The table lists density and volume per atom for 10 crystals of space group P-3m1, calculated with PET-OMAD-S in UPET.

| crystal | density (g/cm³) | volume per atom (Å³) |
|---|---|---|
| BaCaRe2H18 | 4.818 | 8.90 |
| Nb2MoN3 | 8.695 | 10.31 |
| HfTiNbN3 | 9.607 | 10.41 |
| ZrHfN2 | 10.713 | 11.54 |
| Ni2Pt3 | 16.420 | 14.21 |
| YAl2Ge2 | 4.705 | 20.34 |
| ZnCd5Se6 | 7.044 | 21.63 |
| Si3Sn | 3.624 | 23.25 |
| BaSrPt2As2 | 8.716 | 24.29 |
| GeSn2Te3 | 6.593 | 29.09 |

The volume per atom ranges from 8.90 Å³ for BaCaRe2H18 to 29.09 Å³ for GeSn2Te3. The table shows no clear relation between density and volume per atom. To obtain the density in g/cm³, divide the mean atomic mass in u by the volume per atom in Å³ and multiply by 1.6605. Nb2MoN3 and BaSrPt2As2 have nearly the same density (8.695 g/cm³ and 8.716 g/cm³) but clearly different volumes per atom (10.31 Å³ and 24.29 Å³).

Whether each of these crystals can actually be made is not settled by such calculations, and some are purely hypothetical.